The table covers 7 crystals that contain nitrogen. Each row gives the effective hole mass, effective electron mass and minimum direct gap as calculated with BLYP in Quantum ESPRESSO 7.5. The crystal structures were relaxed with PBEsol beforehand, and these calculations use those geometries.

```
crystal            hole mass (mₑ)  electron mass (mₑ)  minimum direct gap (eV)
ScInN2 (R-3m)               0.432                 0.7                      2.6
Al2GaInN4 (P3m1)            0.703                 0.2                      1.4
Y3Al2InN6 (P3m1)            0.840                 0.3                      1.5
ScAl2In3N6 (Cm)             1.209                 0.2                      1.5
ScIn3B2N6 (Cm)              0.370                 0.2                      0.6
Al2Ga3InN6 (P3m1)           0.750                 0.2                      1.2
Sc3Al2InN6 (P3m1)           0.921                 0.4                      2.2
```

There is a tendency for the effective electron mass to be larger where the minimum direct gap is larger. ScIn3B2N6 sits at the low end with a minimum direct gap of 0.6 eV, and ScInN2 at the high end with 2.6 eV.